### Degree of spin polarisation near the Fermi level, maximum atomic spin moment and density of states near the Fermi level for crystals of space group R-3m that contain oxygen

This table holds calculated degree of spin polarisation near the Fermi level, maximum atomic spin moment and density of states near the Fermi level for 8 crystals of space group R-3m that contain oxygen. The method is PBEsol, and the program is SIESTA.

```json
[
  {"crystal": "MgFeO2", "degree of spin polarisation (%)": 100.0, "max. spin moment of an atom (μB)": 3.579, "DOS within 0.2 eV of the Fermi level (states/eV per atom)": 0.428},
  {"crystal": "HfVO4", "degree of spin polarisation (%)": 100.0, "max. spin moment of an atom (μB)": 1.092, "DOS within 0.2 eV of the Fermi level (states/eV per atom)": 0.490},
  {"crystal": "NaNiO2", "degree of spin polarisation (%)": 99.7, "max. spin moment of an atom (μB)": 0.742, "DOS within 0.2 eV of the Fermi level (states/eV per atom)": 0.554},
  {"crystal": "CoNiO2", "degree of spin polarisation (%)": 98.6, "max. spin moment of an atom (μB)": 2.286, "DOS within 0.2 eV of the Fermi level (states/eV per atom)": 0.611},
  {"crystal": "Cr3Co2O5", "degree of spin polarisation (%)": 26.7, "max. spin moment of an atom (μB)": 3.522, "DOS within 0.2 eV of the Fermi level (states/eV per atom)": 0.942},
  {"crystal": "CdCoO2", "degree of spin polarisation (%)": 98.3, "max. spin moment of an atom (μB)": 2.555, "DOS within 0.2 eV of the Fermi level (states/eV per atom)": 0.972},
  {"crystal": "Fe3Co2O5", "degree of spin polarisation (%)": 88.8, "max. spin moment of an atom (μB)": 3.662, "DOS within 0.2 eV of the Fermi level (states/eV per atom)": 0.981},
  {"crystal": "Co2Cu3O5", "degree of spin polarisation (%)": 45.1, "max. spin moment of an atom (μB)": 2.222, "DOS within 0.2 eV of the Fermi level (states/eV per atom)": 1.237}
]
```

The highest density of states near the Fermi level belongs to Co2Cu3O5 (1.237 states/eV per atom), the lowest to MgFeO2 (0.428 states/eV per atom). A higher degree of spin polarisation near the Fermi level tends to go with a lower density of states near the Fermi level.

Compare Fe3Co2O5 with Cr3Co2O5. With 88.8 %, Fe3Co2O5 has the higher degree of spin polarisation near the Fermi level (against 26.7 %), yet its density of states near the Fermi level of 0.981 states/eV per atom is higher than the 0.942 states/eV per atom of Cr3Co2O5. For the 5 crystals that contain cobalt, the mean density of states near the Fermi level comes to 0.949 states/eV per atom. The remaining crystals give 0.491 states/eV per atom. The degree of spin polarisation near the Fermi level of MgFeO2 (100.0 %) is close to that of CdCoO2 (98.3 %). Their densities of states near the Fermi level, 0.428 states/eV per atom and 0.972 states/eV per atom, are not.